**Calculated mean nearest-neighbour distance and surface energy of films that contain gallium**

Below, the mean nearest-neighbour distance and surface energy are listed for 11 films that contain gallium. These values were obtained from calculations with PET-OMAD-S in UPET.

```
crystal           crystal structure   film  mean nearest-neighbour distance (Å)  surface energy (J/m²)
Zr2GaSb(010)                   Amm2  7.7 Å                               2.7622                  1.690
YGa2(11-20)                  P6/mmm  6.4 Å                               2.6922                  1.238
GaHgSbTe(11-20)                 R3m  8.9 Å                               2.6597                  0.288
ScTaGa2Si2(100)                  C2  4.5 Å                               2.5747                  1.331
Al2Ga2InAs5(010)               Imm2  8.1 Å                               2.4627                  0.655
GaInAsP(11-20)                 P3m1  8.3 Å                               2.4088                  0.591
AlGa3As2P2(010)                  Cm  9.8 Å                               2.3664                  0.768
Al2GaP3(11-20)                 P3m1  7.7 Å                               2.3314                  0.967
GaBSbAs(11-20)                  R3m  7.6 Å                               2.1866                  0.751
ScGaN2(001)                   Fd-3m  4.4 Å                               2.1062                  0.993
GaAlN2(010)                      Cm  7.9 Å                               1.8602                  2.088
```

When the crystals are compared by surface energy and by mean nearest-neighbour distance, no clear connection between the two is found. A mean surface energy of 0.691 J/m² is found for the 4 crystals that contain arsenic, compared with 1.228 J/m² for the rest.